Calculated Poisson's ratio, elastic constant C44, formation energy and elastic constant C33 of crystals that contain gold

For 8 crystals that contain gold we calculated the Poisson's ratio, elastic constant C44, formation energy and elastic constant C33 with LDA, running SIESTA, and the results are summarised below.

```json
[
  {"crystal": "In3AuP2Te2 (P-4m2)", "Poisson's ratio": 0.358, "C44 (GPa)": 27, "formation energy (eV/atom)": -0.088, "C33 (GPa)": 83.77},
  {"crystal": "AlAuTe2 (I-42d)", "Poisson's ratio": 0.366, "C44 (GPa)": 25, "formation energy (eV/atom)": -0.128, "C33 (GPa)": 75.17},
  {"crystal": "NaAuSe (P6_3/mmc)", "Poisson's ratio": 0.366, "C44 (GPa)": 11, "formation energy (eV/atom)": -0.475, "C33 (GPa)": 34.40},
  {"crystal": "AuSn (NiAs type)", "Poisson's ratio": 0.388, "C44 (GPa)": 33, "formation energy (eV/atom)": -0.124, "C33 (GPa)": 184.98},
  {"crystal": "Ag3Au2 (R-3m)", "Poisson's ratio": 0.398, "C44 (GPa)": 35, "formation energy (eV/atom)": -0.032, "C33 (GPa)": 239.73},
  {"crystal": "InAuO2 (R-3m)", "Poisson's ratio": 0.399, "C44 (GPa)": 13, "formation energy (eV/atom)": -1.206, "C33 (GPa)": 367.40},
  {"crystal": "AlAu (R-3m)", "Poisson's ratio": 0.400, "C44 (GPa)": 61, "formation energy (eV/atom)": -0.338, "C33 (GPa)": 265.87},
  {"crystal": "LiAu3O2 (R-3m)", "Poisson's ratio": 0.473, "C44 (GPa)": 7, "formation energy (eV/atom)": -0.558, "C33 (GPa)": 133.84}
]
```

InAuO2 has the highest elastic constant C33 in the table (367.40 GPa), and NaAuSe the lowest elastic constant C33 (34.40 GPa). On the whole, the elastic constant C33 is higher where the Poisson's ratio is higher. Not every pair fits. LiAu3O2 has a Poisson's ratio of 0.473 and Ag3Au2 one of 0.398, yet the elastic constant C33 of LiAu3O2 (133.84 GPa) is lower than that of Ag3Au2 (239.73 GPa).